Consider 14 crystals of three elements. For each of them, mean nearest-neighbour distance, shear modulus and transverse speed of sound were calculated with SevenNet-0, using SevenNet, and the results are collected in the table.

```
crystal,structure,mean nearest-neighbour distance (Å),shear modulus (GPa),transverse speed of sound (km/s)
Mg2V2O7,C2/m,1.81,34.3,3.302
ScAl3O6,R32,1.92,105.1,5.218
TiMnO3,R-3,1.94,49.2,3.325
Al3AsN2,P3m1,1.98,41.8,3.334
GaB3As4,Pmm2,2.14,43.6,2.877
HfTi2N3,R32,2.15,122.0,3.841
La3NbO7,Cmmm,2.18,62.3,3.225
Ni2SiGe,P2_1/m,2.33,34.6,2.220
NbNiSi,P4_222,2.43,26.7,2.047
Fe3CoNi2,C2/m,2.50,48.8,2.409
Nb5VNi2,P-4m2,2.55,40.2,2.210
InFeCo2,Heusler,2.58,43.1,2.187
CaMgSe2,P4/mmm,2.87,29.7,2.765
Rb4ClF3,Pm-3m,3.04,11.5,1.891
```

As a rule, though not without exceptions, a larger mean nearest-neighbour distance goes with a lower transverse speed of sound in this table. CaMgSe2 runs against this trend. Its mean nearest-neighbour distance is larger than that of NbNiSi (2.87 Å against 2.43 Å), yet its transverse speed of sound is higher (2.765 km/s against 2.047 km/s). Reading down the column, Rb4ClF3 has the largest mean nearest-neighbour distance, 3.04 Å, and Mg2V2O7 the smallest, 1.81 Å.